The table lists band gap, effective electron mass and mean nearest-neighbour distance for 12 crystals of space group C2/m, all computed with LDA in CP2K 2026.2.

```
crystal,band gap (eV),electron mass (mₑ),mean nearest-neighbour distance (Å)
Pb7Bi4Se13,0.34,0.12,2.86
Bi4NClO4,0.45,0.28,2.30
Cd3SiGe2N6,0.84,0.16,2.06
Ga2Se5,0.88,0.17,2.42
MgSb2O6,0.99,0.24,1.94
In4GeO8,1.03,0.20,1.99
V2Zn2O7,1.80,1.29,1.76
YAl2InN4,1.84,0.49,2.10
SiGe4SnN8,1.87,0.30,1.91
GaB2N3,2.09,0.55,1.49
SnH4N2F2,3.42,0.39,1.29
AlGaO3,3.46,0.32,1.79
```

At 3.46 eV, the band gap of AlGaO3 is the largest here. The band gap of Pb7Bi4Se13, 0.34 eV, is the smallest. A larger band gap usually goes with a smaller mean nearest-neighbour distance. An exception: YAl2InN4 has a larger band gap than MgSb2O6 (1.84 eV, 0.99 eV), and still its mean nearest-neighbour distance is larger (2.10 Å, 1.94 Å). Another exception is SiGe4SnN8 against V2Zn2O7. The band gap of SiGe4SnN8 is larger, 1.87 eV against 1.80 eV, but its mean nearest-neighbour distance of 1.91 Å is larger than the 1.76 Å of V2Zn2O7.